We calculated the minimum direct gap, minimum optical phonon frequency and elastic constant C11 of 15 crystals that contain cadmium with PBEsol, using Quantum ESPRESSO 7.5. The results are shown in the table below.

| crystal | structure | minimum direct gap (eV) | min. optical phonon at Γ (cm⁻¹) | C11 (GPa) |
|---|---|---|---|---|
| KCdF3 | cubic perovskite | 4.7 | −43.1 | 121 |
| Mg3CdO4 | Pm-3m | 3.0 | 140.2 | 255 |
| ZnCd2Te2Se | P3m1 | 0.3 | 30.0 | 73 |
| Al2CdTe4 | I-4 | 1.7 | 50.9 | 45 |
| MgBeCdS3 | P3m1 | 2.1 | 43.0 | 89 |
| MgZnCdS3 | P3m1 | 1.7 | 42.4 | 96 |
| Ga2CdSe4 | I-4 | 1.4 | 63.2 | 54 |
| K4CdSb2 | R-3m | 0.9 | 25.1 | 25 |
| Cd2HgF6 | P-3m1 | 1.7 | 59.3 | 139 |
| ZrCdO3 | R-3 | 3.3 | 109.1 | 268 |
| ZnCd2HgS4 | P-4m2 | 0.6 | 25.5 | 97 |
| In2CdSe4 | I-4 | 0.8 | 56.9 | 41 |
| MgCdTe2 | I-42d | 1.5 | 37.6 | 49 |
| CdP2O6 | P-31m | 4.6 | 140.5 | 437 |
| ZnGa4CdO8 | F-43m | 2.0 | 125.8 | 232 |

The elastic constant C11 and the minimum direct gap tend to go together here. In most cases, a crystal whose elastic constant C11 is higher also has a minimum direct gap that is larger, although there can be exceptions. ZnCd2HgS4 does not follow this pattern. Its elastic constant C11 of 97 GPa is higher than the 45 GPa of Al2CdTe4, yet its minimum direct gap, 0.6 eV, is smaller than that of Al2CdTe4 (1.7 eV). The crystal with the highest elastic constant C11 is CdP2O6 (437 GPa), and the one with the lowest elastic constant C11 is K4CdSb2 (25 GPa). On average, the elastic constant C11 is 298 GPa for the 4 crystals that contain oxygen and 75 GPa for all the others. A negative value in this phonon table should not be read as a real frequency below zero. It marks an imaginary frequency, which shows that the structure is not stable in this form.